This table gives calculated values of effective hole mass and minimum direct gap for 6 crystals that contain tungsten. The calculations were done with optB88-vdW in CP2K. These calculations start from crystal structures that had been relaxed with another method, namely rev-vdW-DF2. The mean atomic mass is included for comparison. It follows from the formula rather than from the calculations.

| crystal | mean atomic mass (u) | hole mass (mₑ) | minimum direct gap (eV) |
|---|---|---|---|
| WMo3Te8 (Pmm2) | 124 | 1.30 | 0.83 |
| WMo3Te8 (Imm2) | 124 | 1.30 | 0.91 |
| W3MoSe7S (P3m1) | 103 | 1.01 | 1.14 |
| W4SeS7 (P3m1) | 87 | 0.91 | 1.28 |
| W2Mo2Te5Se3 (P3m1) | 120 | 0.74 | 0.37 |
| W2SeS3 (Cm) | 90 | 0.73 | 1.54 |

Of the crystals in the table, W2SeS3 has the largest minimum direct gap, at 1.54 eV, and W2Mo2Te5Se3 has the smallest, at 0.37 eV. In most cases, a crystal whose minimum direct gap is larger has a lower mean atomic mass. Compared with W2Mo2Te5Se3, WMo3Te8 (Imm2) has the larger minimum direct gap (0.91 eV against 0.37 eV), yet its mean atomic mass of 124 u is higher than the 120 u of W2Mo2Te5Se3.